Here are 13 crystals of two elements with their volume per atom and density. The values come from PBE calculations run in the unnamed code. Mean atomic mass is just worked out from the formula, so it isn't a computed result like the other columns.

| crystal | structure | volume per atom (Å³) | mean atomic mass (u) | density (g/cm³) |
|---|---|---|---|---|
| W2Pb | P6/mmm | 19.4 | 191.6 | 16.4 |
| WTe | rock salt | 22.7 | 155.7 | 11.4 |
| SrOs | CsCl type | 23.3 | 138.9 | 9.9 |
| WSe2 | F-43m | 19.9 | 113.9 | 9.5 |
| WSi | zinc blende | 21.7 | 106.0 | 8.1 |
| PbSe | NiAs type | 30.2 | 143.1 | 7.9 |
| Be2Tl | P4_2/mnm | 18.3 | 74.1 | 6.7 |
| Cd2C | P6mm | 19.9 | 78.9 | 6.6 |
| CaCu3 | Cu3Au type | 16.8 | 57.7 | 5.7 |
| TeO2 | P4_12_12 | 15.9 | 53.2 | 5.5 |
| MnSi | rock salt | 14.2 | 41.5 | 4.8 |
| SiC | P4_2/mnm | 11.0 | 20.0 | 3.0 |
| LiH | C2/c | 18.4 | 4.0 | 0.4 |

The largest volume per atom here belongs to PbSe, at 30.2 Å³. The smallest volume per atom belongs to SiC, at 11.0 Å³. Going up in volume per atom, the mean atomic mass mostly goes up as well: a larger volume per atom tends to come with a higher mean atomic mass.

SrOs and W2Pb go against it. The volume per atom of SrOs is larger than that of W2Pb (23.3 Å³ and 19.4 Å³), but the mean atomic mass of SrOs is lower: 138.9 u compared with 191.6 u. Taking the 3 crystals that contain silicon as one group, their mean volume per atom is 15.6 Å³, while the other crystals average 20.5 Å³.

Keep in mind that PBE tends to overestimate volumes a little, which makes the densities slightly too low.